**Minimum direct gap, electron affinity and ionisation energy of films with (110) faces: Calculated Values**

Calculated with HSE06@PBE in GPAW 26.7.0, the minimum direct gap, electron affinity and ionisation energy of 15 films with (110) faces are collected in the table below. The crystal structures were relaxed beforehand with PBE.

```
crystal       crystal structure                     film  minimum direct gap (eV)  electron affinity (eV)  ionisation energy (eV)
BaSrO2(110)              P4/mmm                   13.6 Å                      3.3                    0.99                   4.258
CaO(110)              rock salt                    6.8 Å                      3.7                    1.30                   4.956
NaCl(110)             rock salt                   10.0 Å                      5.5                    1.74                   7.258
MgO(110)            zinc blende                    4.9 Å                      4.4                    2.53                   6.554
AlN(110)            zinc blende                    9.3 Å                      4.1                    2.78                   6.616
Al2O3(110)                 C2/m                    5.7 Å                      5.7                    2.84                   8.496
HfSiO4(110)            I4_1/amd                    7.0 Å                      6.0                    3.16                   9.119
Ga2AsP(110)              Pmc2_1                    3.4 Å                      2.8                    3.17                   5.889
ZnTe(110)           zinc blende                    8.7 Å                      2.5                    3.23                   5.733
Si(110)                 diamond         11.6 Å, H-capped                      1.6                    3.42                   5.036
ZnS(110)            zinc blende                   11.6 Å                      3.4                    3.50                   6.904
LiInTe2(110)              I-42d                   13.8 Å                      2.3                    3.76                   6.074
CdTe(110)                     –  12 Å, Te at the surface                      1.9                    3.83                   5.699
AlAs(110)           zinc blende                   22.3 Å                      2.2                    4.09                   5.728
InP(110)            zinc blende                   16.8 Å                      1.4                    4.12                   5.565
```

Where the minimum direct gap is larger, the ionisation energy is usually higher too. Compare CaO(110) with LiInTe2(110): the minimum direct gap is 3.7 eV against 2.3 eV, while the ionisation energy is 4.956 eV against 6.074 eV, so CaO(110) has the lower ionisation energy despite the larger minimum direct gap. HfSiO4(110) has the highest ionisation energy, 9.119 eV, while BaSrO2(110) has the lowest, 4.258 eV.